Calculations with SevenNet-l3i5 in SevenNet gave volume per atom and Debye temperature for 11 crystals of space group Cm, as tabulated below.

```
crystal       volume per atom (Å³)  elastic Debye temperature (K)
ScAlGa2O6                    11.28                            583
Al2CoNi                      12.16                            479
MgHfO3                       10.96                            412
BaSr2CdFe2O6                 15.53                            363
Si5Ge6Sn                     22.96                            330
Al5CuPt                      15.29                            304
ZnCdSn2O6                    13.98                            301
Al3Co2Ag2                    15.11                            272
Ni3AgSn2Sb                   17.71                            240
AlGa2InSe6                   26.65                            167
MgZnCd3Te5                   34.59                            164
```

- Of all entries, MgZnCd3Te5 shows the largest volume per atom and MgHfO3 the smallest: 34.59 Å³ against 10.96 Å³.
- Volume per atom generally runs against Debye temperature: crystals whose Debye temperature is higher mostly have a smaller volume per atom.
- BaSr2CdFe2O6 and ZnCdSn2O6 run against this tendency. BaSr2CdFe2O6 has the higher Debye temperature, 363 K against 301 K, yet its volume per atom is larger: 15.53 Å³ against 13.98 Å³.
- The same deviation appears for Si5Ge6Sn and Al3Co2Ag2. With 330 K against 272 K, the Debye temperature of Si5Ge6Sn is higher. Its volume per atom, 22.96 Å³, is nevertheless larger than that of Al3Co2Ag2, 15.11 Å³.
- Mean volume per atom is 12.94 Å³ for the 4 crystals that contain oxygen and 20.64 Å³ for the rest.